## Germanium-doped crystals that contain aluminium compared by distance to the site's neighbours, change in volume per atom and density of states near the Fermi level

None of the values below were measured. The distance to the site's neighbours, change in volume per atom and density of states near the Fermi level of these 18 germanium-doped crystals that contain aluminium were calculated with r2SCAN in VASP 6.6.1.

| crystal | crystal structure | defect | mean distance to neighbours (Å) | change in volume (%) | DOS within 0.4 eV of the Fermi level (states/eV per atom) |
|---|---|---|---|---|---|
| Nb3Al | Pm-3n | Ge-doped, cell of 32 atoms | 2.87 | -0.22 | 1.18 |
| ThAl2 | cubic Laves | Ge-doped, cell of 24 atoms | 2.89 | -0.28 | 0.72 |
| AlRu | CsCl type | Ge-doped, cell of 32 atoms | 2.56 | -0.01 | 0.67 |
| CaAl2 | cubic Laves | Ge-doped, cell of 24 atoms | 2.86 | -0.56 | 0.44 |
| AlNi | CsCl type | Ge-doped, cell of 32 atoms | 2.46 | 0.15 | 0.42 |
| Ti2AlN | P6_3/mmc | Ge-doped, cell of 32 atoms | 2.88 | -0.53 | 0.42 |
| Al3NiPtRh | P4mm | Ge-doped, cell of 24 atoms | 2.80 | 0.50 | 0.39 |
| Al3Ni | Pmmm | Ge-doped, cell of 32 atoms | 2.77 | 0.30 | 0.36 |
| CaAlSi | P-6m2 | Ge-doped, cell of 24 atoms | 2.44 | 0.27 | 0.32 |
| Ti2NbAl9 | C2/m | Ge-doped, cell of 36 atoms | 2.82 | -0.25 | 0.31 |
| Al4Cu | I4/mmm | Ge-doped, cell of 25 atoms | 2.85 | 0.45 | 0.31 |
| Al3Cu2 | I4/mmm | Ge-doped, cell of 25 atoms | 2.79 | 0.49 | 0.31 |
| Al12W | Im-3 | Ge-doped, cell of 26 atoms | 2.83 | 0.12 | 0.29 |
| SrAl2GaAs | P3m1 | Ge-doped, cell of 30 atoms | 2.54 | -0.35 | 0.21 |
| Al2PN | R-3m | Ge-doped, cell of 28 atoms | 2.51 | 1.01 | 0.18 |
| Al2InPN2 | P3m1 | Ge-doped, cell of 24 atoms | 2.32 | 5.25 | 0.16 |
| AlBSb2 | R3m | Ge-doped, cell of 28 atoms | 2.75 | 3.54 | 0.12 |
| AlB3Sb2P2 | Cmm2 | Ge-doped, cell of 32 atoms | 2.54 | 3.26 | 0.10 |

Where the density of states near the Fermi level is higher, the change in volume per atom is mostly smaller. Not every pair fits. With a density of states near the Fermi level of 0.39 states/eV per atom, Ge-doped Al3NiPtRh is ahead of Ge-doped SrAl2GaAs at 0.21 states/eV per atom, but its change in volume per atom of 0.50 % is larger than the -0.35 % of Ge-doped SrAl2GaAs.